Below are the formation energy and volume per atom of 10 crystals that contain oxygen. The calculations used PBE+U as implemented in VASP 6.6.1. Mean atomic masses need no calculation of the kind above. They are read off the chemical formula.

```
crystal,mean atomic mass (u),formation energy (eV/atom),volume per atom (Å³)
Li3CoP2O8 (P2_1/m),19.26,-2.476,10.08
Na3Cr4O8 (Pmmn),27.00,-2.213,11.48
Na4CrNi3O8 (R-3m),28.00,-1.564,10.35
RbV2CrO7 (P2/c),31.94,-2.373,13.35
SrV4Cu3O12 (C2/m),33.70,-2.093,10.31
MnZn7O8 (P3m1),40.04,-1.801,12.62
Sr3NdV4O12 (Cm),40.14,-2.988,12.02
Ca2CoReO6 (P2_1/c),42.13,-2.516,11.83
Ba4SrV5O15 (P1),45.27,-2.886,13.38
Rb2V2Sb2O7 (P-3m1),48.33,-2.090,21.12
```

The volume per atom ranges from 10.08 Å³ for Li3CoP2O8 to 21.12 Å³ for Rb2V2Sb2O7. Compared pair by pair, the crystal whose mean atomic mass is higher usually has the larger volume per atom too.

The tendency does not hold for Ca2CoReO6 and RbV2CrO7. Although Ca2CoReO6 has a higher mean atomic mass (42.13 u against 31.94 u), its volume per atom of 11.83 Å³ is smaller than the 13.35 Å³ of RbV2CrO7. The 5 crystals that contain vanadium have a mean volume per atom of 14.04 Å³, the others a mean of 11.27 Å³.